## Results for selenium-doped crystals that contain sulfur: substitution energy, distance to the site's neighbours and change in volume per atom

With UPET, the substitution energy, distance to the site's neighbours and change in volume per atom were computed at the PET-OMAD-S level for 8 selenium-doped crystals that contain sulfur, which are collected in the following table.

| crystal | crystal structure | defect | substitution energy (eV) | mean distance to neighbours (Å) | change in volume (%) |
|---|---|---|---|---|---|
| PbS | rock salt | Se-doped, cell of 32 atoms | 0.088 | 3.0065 | 0.647 |
| Sn2TeS | R-3m | Se-doped, cell of 28 atoms | 0.000 | 2.9715 | 0.718 |
| ReMoTe2S2 | Imm2 | Se-doped, cell of 24 atoms | -0.186 | 2.6740 | -1.585 |
| CdHgS2 | P3m1 | Se-doped, cell of 36 atoms | 0.064 | 2.6315 | 0.707 |
| CdS | zinc blende | Se-doped, cell of 32 atoms | 0.164 | 2.6185 | 0.796 |
| TeS3 | Im-3m | Se-doped, cell of 32 atoms | 0.123 | 2.6112 | -1.165 |
| Zn2HgS3 | P3m1 | Se-doped, cell of 36 atoms | 0.261 | 2.5497 | 0.746 |
| ZnHgS2 | P6_3mc | Se-doped, cell of 32 atoms | 0.131 | 2.5008 | 0.906 |

The highest substitution energy in the table is found for Se-doped Zn2HgS3 (0.261 eV), the lowest for Se-doped ReMoTe2S2 (-0.186 eV). For most crystals in the table, a larger distance to the site's neighbours is accompanied by a lower substitution energy.

Against this tendency, the substitution energy of Se-doped PbS (0.088 eV) is higher than that of Se-doped ReMoTe2S2 (-0.186 eV), even though the distance to the site's neighbours of Se-doped PbS (3.0065 Å) is larger than that of Se-doped ReMoTe2S2 (2.6740 Å). The average substitution energy differs between the 3 crystals that contain tellurium (-0.021 eV) and the rest of the table (0.142 eV).

The defects are neutral, and their energies are given for atoms exchanged with the pure elements.